# Defect formation energy and maximum shift of a host atom of point defects in crystals that contain germanium

We calculated the defect formation energy and maximum shift of a host atom of 13 point defects in crystals that contain germanium with r2SCAN+D3(BJ) in the unnamed plane-wave code, and the results are listed below.

| crystal | crystal structure | defect | defect formation energy (eV) | max. shift of a host atom (Å) |
|---|---|---|---|---|
| Si2GeN4 | Imma | Ge vacancy, cell of 55 atoms | 7.05 | 0.133 |
| Ti3GeO8 | C2/m | O vacancy (site 1 of 3), cell of 47 atoms | 4.58 | 0.318 |
| Zr2TaGe2 | P4/mbm | Zr vacancy, cell of 39 atoms | 4.41 | 0.208 |
| Si4Ge3Sn4C5 | Pm | Sn vacancy (site 1 of 4), cell of 31 atoms | 2.81 | 0.302 |
| Sc2Au2GeSn | P-4m2 | Sn interstitial, cell of 25 atoms | 2.48 | 2.606 |
| GeO2 | P4_2/mnm | O vacancy, cell of 47 atoms | 2.40 | 0.151 |
| LiPd2Ge | Heusler | Ge vacancy, cell of 31 atoms | 2.24 | 0.026 |
| Si3Ge7C4 | R3m | Ge interstitial, cell of 43 atoms | 2.14 | 2.033 |
| Th2SiGeO8 | I-4m2 | O interstitial, cell of 49 atoms | 1.41 | 0.971 |
| SiGe2SnSe4S4 | Pm | S vacancy (next to 2 Ge and 1 Sn), cell of 23 atoms | 1.29 | 0.801 |
| Li4MgHg2Ge | R3m | Li vacancy (next to 3 Ge, 4 Hg, 4 Li and 3 Mg), cell of 31 atoms | 1.11 | 0.288 |
| Ge2Sn3 | R-3m | Ge-on-Sn antisite (next to 3 Ge and 1 Sn), cell of 30 atoms | 0.15 | 0.156 |
| SiGeSn | P3m1 | O interstitial, cell of 25 atoms | -2.11 | 0.525 |

Of all the crystals in the table, the Sn interstitial in Sc2Au2GeSn has the largest maximum shift of a host atom at 2.606 Å, while the Ge vacancy in LiPd2Ge has the smallest maximum shift of a host atom at 0.026 Å. For these crystals, the maximum shift of a host atom and the defect formation energy appear to vary independently of each other. Each defect is neutral, and its energy assumes that atoms are exchanged with the pure elements.